Overview of crystals that contain gold with calculated minimum direct gaps

This table gives calculated values, not measured ones: the minimum direct gaps of 8 crystals that contain gold, obtained with DD-r2SCANH in VASP 6.6.1. A relaxation with r2SCAN precedes these calculations and supplies the crystal structures. The calculations do not produce the mean atomic mass. It comes directly from the chemical formula.

\begin{tabular}{lrrr}
\hline
crystal & structure & minimum direct gap (eV) & mean atomic mass (u) \\
\hline
ScAuO2 & P6\_3/mmc & 3.39 & 68 \\
Y2ScAu3O6 & C2/m & 3.97 & 76 \\
ScAuS2 & R-3m & 3.12 & 77 \\
AlAuSeS & I2\_12\_12\_1 & 2.41 & 84 \\
TiAlAu & half-Heusler & 1.18 & 91 \\
InAuS2 & R-3m & 2.27 & 94 \\
ZrAlAu & half-Heusler & 0.89 & 105 \\
HfAlAu & half-Heusler & 1.17 & 134 \\
\hline
\end{tabular}

Ranking the crystals by minimum direct gap and by mean atomic mass gives broadly opposite orders, with a larger minimum direct gap usually meaning a lower mean atomic mass. Y2ScAu3O6 departs from this tendency: its minimum direct gap is larger than that of ScAuO2 (3.97 eV against 3.39 eV), yet its mean atomic mass is higher (76 u against 68 u). A close match in minimum direct gap (1.18 eV for TiAlAu, 1.17 eV for HfAlAu) comes with a clear difference in mean atomic mass (91 u for TiAlAu, 134 u for HfAlAu). In the series TiAlAu 1.18 eV, ZrAlAu 0.89 eV, HfAlAu 1.17 eV, one element moves down its group, and the minimum direct gap rises at some steps and falls at others. Among the 3 crystals that contain scandium, the mean minimum direct gap is 3.49 eV, against 1.58 eV for all other entries.